The table below lists the electronic permittivity, band gap, maximum zone-centre phonon frequency without LO shift and static permittivity of 12 crystals that contain fluorine, calculated with PBE in VASP 6.6.1.

\begin{tabular}{lrrrr}
\hline
crystal & electronic relative permittivity & band gap (eV) & max. phonon at Γ, no LO shift (cm⁻¹) & static relative permittivity \\
\hline
LuYSe2F2 (R-3m) & 5.508 & 1.872 & 415.6 & 16.5 \\
Li2AgF3 (P6\_3/mcm) & 2.944 & 1.718 & 488.7 & 15.5 \\
SrClF (P4/nmm) & 2.864 & 5.944 & 296.1 & 9.7 \\
ZnF2 (fluorite) & 2.801 & 3.245 & 342.3 & 15.4 \\
CdF2 (P4\_2/mnm) & 2.548 & 2.882 & 431.3 & 7.4 \\
Mg3CdF8 (Pm-3m) & 2.277 & 4.569 & 473.2 & 12.7 \\
BaSrF4 (R-3m) & 2.276 & 6.485 & 292.1 & 8.4 \\
Rb2TiF6 (P-3m1) & 2.267 & 4.838 & 565.1 & 8.9 \\
CaF2 (Pmc2\_1) & 2.240 & 6.255 & 390.8 & 9.1 \\
KNaTiF6 (F-43m) & 2.058 & 4.769 & 588.7 & 6.7 \\
BeF2 (P3\_121) & 1.787 & 8.277 & 839.7 & 3.5 \\
BeF2 (P6\_222) & 1.742 & 8.075 & 847.3 & 3.4 \\
\hline
\end{tabular}

There is a general tendency for the electronic permittivity to be lower in crystals with a larger band gap. One departure from the trend concerns SrClF and Mg3CdF8. With a band gap of 5.944 eV, SrClF lies above Mg3CdF8 at 4.569 eV, but its electronic permittivity, 2.864, is higher than that of Mg3CdF8, 2.277. At the two ends of the range in band gap are Li2AgF3, with 1.718 eV, and BeF2 (P3_121), with 8.277 eV.